A table of minimum direct gaps for crystals that contain zinc

Calculations with AM05 in VASP 6.6.1 give the minimum direct gaps of the 8 crystals that contain zinc shown in the table. All structures had already been relaxed with PBE. The calculations here used those structures. A note on the mass column. No calculation is needed for it. It comes from the chemical formula alone.

```
crystal,structure,minimum direct gap (eV),mean atomic mass (u)
ZnTe,zinc blende,1.050,96.49
Zn3CdSe2S2,P3m1,0.717,66.33
Zn4SiSnO8,P2/m,1.539,38.31
Zn5CdO6,P3m1,0.247,44.61
Zn4SeS3,P3m1,1.439,54.58
MgZn5O6,P3m1,1.005,37.27
LaZnTlMoO6,F-43m,1.769,60.06
ZnGeN2,Pna2_1,1.655,41.51
```

Which crystal has the largest minimum direct gap? It is LaZnTlMoO6, at 1.769 eV. The smallest belongs to Zn5CdO6, at 0.247 eV. Look at the mean atomic mass and minimum direct gap columns side by side. No clear trend appears in this set.